## Films with (11-20) faces: calculated electron affinity, ionisation energy and minimum direct gap

I ran LDA calculations in VASP 6.6.1 for 10 films with (11-20) faces, and the table gives the electron affinity, ionisation energy and minimum direct gap that came out of them. All structures come from an earlier relaxation with r2SCAN.

| crystal | crystal structure | film | electron affinity (eV) | ionisation energy (eV) | minimum direct gap (eV) |
|---|---|---|---|---|---|
| MgZn2N2(11-20) | P-3m1 | 9.9 Å | 4.2 | 4.7 | 0.46 |
| Na2PdC2(11-20) | P-3m1 | 8.9 Å | 3.4 | 4.0 | 0.65 |
| Ge5C(11-20) | P3m1 | 3.8 Å | 4.5 | 4.9 | 0.68 |
| Al4SbAsP2(11-20) | R3m | 10.1 Å | 4.7 | 5.2 | 0.84 |
| Ga2PN(11-20) | R3m | 7.0 Å | 4.6 | 5.5 | 1.01 |
| ZnHgSe2(11-20) | P3m1 | 6.2 Å | 4.5 | 5.9 | 1.40 |
| AlGaSbAs(11-20) | P3m1 | 8.4 Å | 4.2 | 5.2 | 1.44 |
| Al4GaAsP4(11-20) | R3m | 7.8 Å | 4.5 | 5.8 | 1.48 |
| CdTe(11-20) | wurtzite | 6.9 Å | 4.0 | 5.7 | 1.69 |
| MgHgTe2(11-20) | R3m | 4.6 Å | 3.8 | 5.7 | 1.85 |

On the whole, the minimum direct gap is larger where the ionisation energy is higher, though not in every case. The tendency does not hold for ZnHgSe2(11-20) and CdTe(11-20). The ionisation energy of ZnHgSe2(11-20) is 5.9 eV and that of CdTe(11-20) is 5.7 eV, but the minimum direct gap of ZnHgSe2(11-20), 1.40 eV, is smaller than the 1.69 eV of CdTe(11-20). The minimum direct gap ranges from 0.46 eV for MgZn2N2(11-20) to 1.85 eV for MgHgTe2(11-20).